Calculated with r2SCAN in the unnamed plane-wave code, the substitution energy, density of states near the Fermi level and change in volume per atom of 13 gallium-doped crystals are collected in the table below.

```
crystal	crystal structure	defect	substitution energy (eV)	DOS within 0.4 eV of the Fermi level (states/eV per atom)	change in volume (%)
In2Pt	antifluorite	Ga-doped, cell of 24 atoms	0.2	0.401	-1.2
Zr2InC	P6_3/mmc	Ga-doped, cell of 32 atoms	0.1	0.303	-0.9
Si2GeSnC2	I-4m2	Ga-doped, cell of 30 atoms	0.4	0.184	-0.3
Ti3AlC	Pm-3m	Ga-doped, cell of 40 atoms	-0.2	0.636	-0.2
Ni2Ge	P6_3/mmc	Ga-doped, cell of 36 atoms	-0.4	0.554	-0.1
MgAlAu2	P6_3/mmc	Ga-doped, cell of 32 atoms	0.4	0.204	0.2
AlPt3	P4/mbm	Ga-doped, cell of 32 atoms	1.0	0.512	0.2
TaSn2	I4/mcm	Ga-doped, cell of 24 atoms	-0.1	0.460	0.4
CaNiGe	P4/nmm	Ga-doped, cell of 24 atoms	0.3	0.712	0.5
CaCuO2	P4/mmm	Ga-doped, cell of 32 atoms	-1.7	0.149	0.9
Zr2TaSiC4	P3m1	Ga-doped, cell of 32 atoms	0.0	0.286	1.0
PtTe2	CdI2 type	Ga-doped, cell of 27 atoms	0.8	0.342	1.0
MoSiC2	P6_3mc	Ga-doped, cell of 32 atoms	1.0	0.397	1.1
```

The largest change in volume per atom in the table belongs to Ga-doped MoSiC2 (1.1 %), the smallest to Ga-doped In2Pt (-1.2 %). Across the table, knowing the substitution energy of a crystal says little about its change in volume per atom.

For the defect energies, the defects are neutral and the reference for exchanged atoms is the pure elements.